Table of longitudinal speed of sound, Poisson's ratio and Debye temperature for crystals of space group Pm-3m

The table lists longitudinal speed of sound, Poisson's ratio and Debye temperature for 8 crystals of space group Pm-3m, calculated with PBEsol in VASP 6.6.1. The mean atomic mass is not calculated but follows from the formula.

| crystal | longitudinal speed of sound (km/s) | Poisson's ratio | mean atomic mass (u) | elastic Debye temperature (K) |
|---|---|---|---|---|
| Sc4SbAs3 | 5.41 | 0.2554 | 65.8 | 371.3 |
| Na3LiCl4 | 4.77 | 0.2482 | 27.2 | 332.1 |
| Sc4BiSb3 | 4.32 | 0.2826 | 94.3 | 270.1 |
| Ba3SnO | 3.68 | 0.2282 | 109.3 | 228.3 |
| SrPb3Te4 | 3.14 | 0.2715 | 152.5 | 179.6 |
| Cs3NaI4 | 2.15 | 0.3088 | 116.2 | 100.8 |
| Cs3KI4 | 2.13 | 0.3040 | 118.2 | 100.0 |
| Cs3RbI4 | 2.09 | 0.3045 | 124.0 | 97.3 |

A higher Poisson's ratio tends to go with a lower longitudinal speed of sound, with some exceptions. Sc4SbAs3 is an exception: its Poisson's ratio is higher than that of Ba3SnO (0.2554 against 0.2282), yet its longitudinal speed of sound is higher (5.41 km/s against 3.68 km/s). Mean Poisson's ratio: 0.3058 for the 3 crystals that contain iodine, 0.2572 for the rest.